The following table gives calculated minimum optical phonon frequency, longitudinal speed of sound and elastic constant C13 for 14 crystals of space group I-42d. The calculations used PET-OMat-S as implemented in UPET.

```
crystal  min. optical phonon at Γ (cm⁻¹)  longitudinal speed of sound (km/s)  C13 (GPa)
GeSe2                              46.31                                 2.5       14.4
LiInTe2                            38.39                                 2.7       19.9
Ga2SnTe                            41.78                                 3.5       25.8
CdSnAs2                            32.43                                 3.6       35.2
MgHgS2                             36.83                                 4.0       45.8
LiInS2                             88.33                                 4.3       31.3
In2AsP                             58.09                                 4.3       39.9
MgZnSe2                            73.29                                 4.4       41.2
LiGaS2                            119.20                                 5.2       36.6
GaCuS2                             75.89                                 5.3       61.1
LiAlS2                            134.19                                 6.2       38.3
ZnGeN2                            162.06                                 7.0      123.2
InBN2                             157.16                                 7.5      168.0
SiSnC2                            163.18                                 7.7      106.2
```

A higher minimum optical phonon frequency tends to go with a higher longitudinal speed of sound, although not in every case. Take GeSe2 and CdSnAs2. The minimum optical phonon frequency of GeSe2 is higher, 46.31 cm⁻¹ against 32.43 cm⁻¹, but its longitudinal speed of sound, 2.5 km/s, is lower than that of CdSnAs2, 3.6 km/s. Another counterexample is Ga2SnTe, whose minimum optical phonon frequency is higher than that of MgHgS2 (41.78 cm⁻¹ against 36.83 cm⁻¹), while its longitudinal speed of sound, at 3.5 km/s, is lower than the 4.0 km/s of MgHgS2.